# Data set: distance to the site's neighbours and maximum atomic spin moment of point defects in crystals that contain sulfur

The data set covers 7 point defects in crystals that contain sulfur. For each of them the distance to the site's neighbours and maximum atomic spin moment were calculated in the unnamed plane-wave code with r2SCAN+D3(BJ)-ATM, and the results are listed in the table.

| crystal | crystal structure | defect | mean distance to neighbours (Å) | max. spin moment of an atom (μB) |
|---|---|---|---|---|
| Mg2AlAgS4 | I-42m | Na-doped, cell of 40 atoms | 2.64 | 0.066 |
| ZnS | P6_3mc | Ti-doped, cell of 32 atoms | 2.42 | 1.470 |
| CuInS2 | I-42d | Ta-doped, cell of 32 atoms | 2.39 | 0.968 |
| TiS2 | CdI2 type | V-doped, cell of 27 atoms | 2.38 | 0.983 |
| VCu3S4 | P-43m | Mo-doped, cell of 32 atoms | 2.28 | 0.437 |
| SiS2 | P2_1/c | Ga-doped, cell of 36 atoms | 2.27 | 0.124 |
| CsCSN | Pnma | 12.5% Sb | 2.07 | 0.103 |

Among the crystals listed, the largest distance to the site's neighbours belongs to Na-doped Mg2AlAgS4 (2.64 Å) and the smallest distance to the site's neighbours to CsCSN with 12.5% Sb (2.07 Å). The distances to the site's neighbours do not follow the maximum atomic spin moments in any clear way across this set.